Calculations with PET-MAD-S 1.6 in UPET 0.3.1 provide the mean nearest-neighbour distance and formation energy of 11 crystals of space group P6_3/mmc, which are set out in the table below. The mean atomic mass listed in the table is not a result of the calculations but follows directly from the chemical formula.

```
crystal  mean atomic mass (u)  mean nearest-neighbour distance (Å)  formation energy (eV/atom)
AlN                        20                                 1.91                      -1.546
VBe2                       23                                 2.27                      -0.241
Ti4AlN3                    33                                 2.18                      -1.669
Nb2AlC                     56                                 2.35                      -0.620
ScTaN2                     63                                 2.21                      -1.909
Nb2GaC                     67                                 2.34                      -0.634
Nb2InC                     78                                 2.40                      -0.544
CdCu2                      80                                 2.60                       0.001
Ru3Mo                     100                                 2.68                      -0.080
InAg2                     110                                 2.81                      -0.001
Re2N                      129                                 2.17                      -0.061
```

Of all the crystals listed, CdCu2 shows the highest formation energy (0.001 eV/atom), while the lowest formation energy belongs to ScTaN2 (-1.909 eV/atom). In most cases, a crystal whose formation energy is higher than that of another also has the higher mean atomic mass of the two, though some pairs depart from this pattern.

VBe2 runs against this tendency: its formation energy of -0.241 eV/atom is higher than that of ScTaN2 (-1.909 eV/atom), yet its mean atomic mass, 23 u, is lower than the 63 u found for ScTaN2. The comparison of CdCu2 with Re2N gives a further exception. Here the higher formation energy belongs to CdCu2 (0.001 eV/atom, against -0.061 eV/atom for Re2N), while the mean atomic mass of CdCu2, at 80 u, is lower than the 129 u found for Re2N. Along Nb2AlC -0.620 eV/atom, Nb2GaC -0.634 eV/atom, Nb2InC -0.544 eV/atom, where the changing element moves down its group, the formation energy goes up at some steps and down at others. The mean formation energy is -1.296 eV/atom among the 4 crystals that contain nitrogen and -0.303 eV/atom among those that do not.